We used VASP 6.6.1 with LDA to calculate the density of states near the Fermi level and mean nearest-neighbour distance of 9 crystals of space group P4/mmm. The table shows what came out.

```
crystal,DOS within 0.2 eV of the Fermi level (states/eV per atom),mean nearest-neighbour distance (Å)
Sr2ZrNbO6,0.211,2.191
ZnSnS2,0.226,2.675
Ga2Cu,0.250,2.478
Al3Cu2Rh,0.341,2.546
Al6CuAg,0.353,2.735
MgNbPt2,0.376,2.754
TaAl6W,0.462,2.683
Ta3Al5W2,0.567,2.752
Ba6PtSnO2,0.579,2.850
```

The largest mean nearest-neighbour distance we found belongs to Ba6PtSnO2, at 2.850 Å. The smallest belongs to Sr2ZrNbO6, at 2.191 Å. Most of the time, the crystals whose density of states near the Fermi level is higher are also the ones whose mean nearest-neighbour distance is larger. One case that goes against this is Ga2Cu compared with ZnSnS2. With a density of states near the Fermi level of 0.250 states/eV per atom against 0.226 states/eV per atom, Ga2Cu has the higher density of states near the Fermi level, but its mean nearest-neighbour distance of 2.478 Å is smaller than the 2.675 Å of ZnSnS2.